## Computed change in volume per atom and distance to the site's neighbours of magnesium-doped crystals that contain oxygen

In the following table you will find 11 magnesium-doped crystals that contain oxygen together with their change in volume per atom and distance to the site's neighbours. All of these numbers were calculated with SevenNet-l3i5 in SevenNet.

| crystal | crystal structure | defect | change in volume (%) | mean distance to neighbours (Å) |
|---|---|---|---|---|
| LaCuO2 | R-3m | Mg-doped, cell of 32 atoms | 0.2 | 1.8639 |
| Li2ZrMoO6 | R3 | Mg-doped, cell of 40 atoms | 0.8 | 2.0250 |
| GaHO2 | Pmn2_1 | Mg-doped, cell of 32 atoms | -0.1 | 2.0963 |
| LiNbO2 | P6_3/mmc | Mg-doped, cell of 32 atoms | 0.7 | 2.1135 |
| Li3TaO4 | I-43m | Mg-doped, cell of 32 atoms | 1.9 | 2.1367 |
| Ca2SiCO6 | R32 | Mg-doped, cell of 40 atoms | -3.0 | 2.2000 |
| NaBiO3 | R-3 | Mg-doped, cell of 30 atoms | -3.4 | 2.2061 |
| Ba2LaSbO6 | R-3 | Mg-doped, cell of 40 atoms | -2.9 | 2.2450 |
| Y2O3 | Ia-3 | Mg-doped, cell of 40 atoms | -1.1 | 2.2500 |
| NaScO2 | R-3m | Mg-doped, +4.5% biaxial strain in the (0001) plane, cell of 28 atoms | -2.2 | 2.2860 |
| CaH2CClO3 | C2/m | Mg-doped, cell of 32 atoms | -3.3 | 2.3794 |

Crystals with a larger distance to the site's neighbours mostly have a smaller change in volume per atom. The tendency does not hold for Mg-doped Li3TaO4 and Mg-doped LaCuO2. The distance to the site's neighbours of Mg-doped Li3TaO4 is 2.1367 Å and that of Mg-doped LaCuO2 is 1.8639 Å, but the change in volume per atom of Mg-doped Li3TaO4, 1.9 %, is larger than the 0.2 % of Mg-doped LaCuO2. The mean change in volume per atom is 1.1 % for the 3 crystals that contain lithium and -2.0 % for all other crystals here.